Gathered in the table are 6 crystals of space group R-3c, together with their lattice parameter c, density and mean nearest-neighbour distance as calculated with SIESTA using revPBE. The column of mean atomic masses derives from the formulas and not from the calculations.

```
crystal   c (Å)  mean atomic mass (u)  density (g/cm³)  mean nearest-neighbour distance (Å)
Ga2O3    13.728                  37.5             5.98                               1.9731
LiTaO3   13.785                  47.2             7.04                               2.0104
LiNbO3   13.796                  29.6             4.40                               2.0124
Ti2O3    14.090                  28.7             4.46                               2.0289
ScF3     14.177                  25.5             2.47                               2.0464
In2O3    14.924                  55.5             6.69                               2.1855
```

The lattice parameter c spans the range from 13.728 Å for Ga2O3 to 14.924 Å for In2O3. The order of the crystals by mean nearest-neighbour distance coincides entirely with their order by lattice parameter c.